Crystals of space group Amm2: densities of states near the Fermi level

We ran rVV10 calculations in VASP for 6 crystals of space group Amm2 and report their densities of states near the Fermi level in the following table. The geometries used here come from an earlier relaxation with PBEsol. The column with the mean atomic mass needs no calculation, since the formula fixes it.

```
crystal     DOS within 0.2 eV of the Fermi level (states/eV per atom)  mean atomic mass (u)
PdPt5Ge3                                                          0.2                144.41
GaFe4Os2Sn                                                        1.0                 99.03
Sc3Ir2RuP3                                                        0.5                 79.26
ZrTiSi4                                                           0.2                 41.91
KScNb2O6                                                          0.3                 36.59
TiVSi4                                                            0.5                 35.19
```

We see no clear connection between the mean atomic mass and the density of states near the Fermi level among these crystals.